**Computed lattice parameter a, density and formation energy for crystals of space group P-62m that contain tin**

Here we look at 11 crystals of space group P-62m that contain tin. For each one, r2SCAN calculations in VASP gave the lattice parameter a, density and formation energy shown in the table.

\begin{tabular}{lrrr}
\hline
crystal & a (Å) & density (g/cm³) & formation energy (eV/atom) \\
\hline
V10Si3Sn3 & 7.4136 & 6.6 & -0.15 \\
HfCuSn & 6.4789 & 10.8 & -0.23 \\
La2Zn6Sn3 & 8.0144 & 7.1 & -0.41 \\
ThCoSn & 7.3408 & 10.8 & -0.47 \\
Zr6NiSn2 & 7.9386 & 7.2 & -0.49 \\
Ti3Co3Si2Sn & 6.0830 & 6.6 & -0.55 \\
HfRhSn & 6.8057 & 11.8 & -0.59 \\
LuPtSn & 7.4066 & 13.0 & -1.14 \\
Hg2SnF6 & 5.1729 & 7.3 & -1.92 \\
Zn2SnF6 & 5.1273 & 4.8 & -2.41 \\
Mg2SnF6 & 5.0867 & 3.8 & -3.20 \\
\hline
\end{tabular}

In most cases a crystal with a larger lattice parameter a than another also has a higher formation energy. An exception is Zr6NiSn2: its lattice parameter a is larger than that of HfCuSn (7.9386 Å against 6.4789 Å), yet its formation energy is lower (-0.49 eV/atom against -0.23 eV/atom). Take one more pair, La2Zn6Sn3 and V10Si3Sn3. The lattice parameter a is 8.0144 Å for La2Zn6Sn3 and 7.4136 Å for V10Si3Sn3, so La2Zn6Sn3 has the larger lattice parameter a. Still, the formation energy of La2Zn6Sn3 (-0.41 eV/atom) is lower than that of V10Si3Sn3 (-0.15 eV/atom). With 5.1729 Å and 5.0867 Å, Hg2SnF6 and Mg2SnF6 are close in lattice parameter a, yet their formation energy is quite different, -1.92 eV/atom and -3.20 eV/atom. The 3 crystals that contain fluorine have a mean lattice parameter a of 5.1290 Å, the others one of 7.1852 Å.